**Table of surface energy, density of states near the Fermi level and work function for films with (010) faces**

Below are calculated values of the surface energy, density of states near the Fermi level and work function for 7 films with (010) faces. The method is PBEsol, and the program is Quantum ESPRESSO 7.5.

| crystal | crystal structure | film | surface energy (J/m²) | DOS within 0.2 eV of the Fermi level (states/eV per atom) | work function (eV) |
|---|---|---|---|---|---|
| AlInBi2(010) | Amm2 | 9.1 Å | 0.48 | 0.631 | 4.3 |
| LaAu(010) | Cmcm | 5.7 Å | 0.79 | 1.141 | 2.7 |
| Zr2VN3(010) | Immm | 6.7 Å | 1.42 | 0.499 | 2.7 |
| PtSi(010) | Pnma | 5.4 Å | 1.70 | 0.389 | 4.9 |
| Zn4Ni3Ag(010) | Cmmm | 6.0 Å | 2.02 | 0.531 | 4.6 |
| ScVSiGe(010) | Pmc2_1 | 15.2 Å | 2.09 | 0.823 | 4.3 |
| Ta3As2P(010) | Imm2 | 15.2 Å | 2.84 | 0.347 | 4.8 |

Crystals with a higher density of states near the Fermi level mostly have a smaller work function. There are exceptions. AlInBi2(010) and Zr2VN3(010) go against this tendency. The density of states near the Fermi level of AlInBi2(010) is higher, 0.631 states/eV per atom against 0.499 states/eV per atom. Yet its work function is larger, 4.3 eV against 2.7 eV.